Table of Poisson's ratio and transverse speed of sound for crystals of the CdI2 type

We calculated the Poisson's ratio and transverse speed of sound of 12 crystals of the CdI2 type with PBEsol in VASP. The table collects the results. Mean atomic masses are taken from the formulas, not from the calculations.

```
crystal  Poisson's ratio  mean atomic mass (u)  transverse speed of sound (km/s)
Ag2H               0.416                    72                               1.5
Ag2O               0.393                    77                               1.8
Ga2Au              0.352                   112                               1.6
Ga2Cu              0.339                    68                               2.1
NbRe2              0.320                   155                               2.8
NbMo2              0.316                    95                               3.3
Al2Au              0.307                    84                               2.3
Co2Cu              0.303                    60                               3.2
CaGe2              0.274                    62                               2.5
SrGe2              0.256                    78                               2.4
SrSi2              0.249                    48                               3.2
BaSi2              0.220                    64                               3.0
```

A higher transverse speed of sound mostly goes with a lower Poisson's ratio. Against this tendency, NbMo2 has a higher transverse speed of sound than SrGe2 (3.3 km/s and 2.4 km/s) and still a higher Poisson's ratio (0.316 and 0.256). The same holds for NbRe2 and Al2Au: although the transverse speed of sound of NbRe2 (2.8 km/s) is higher than that of Al2Au (2.3 km/s), the Poisson's ratio of NbRe2 (0.320) is higher than that of Al2Au (0.307). NbMo2 has the highest transverse speed of sound in the table (3.3 km/s), and Ag2H has the lowest transverse speed of sound (1.5 km/s).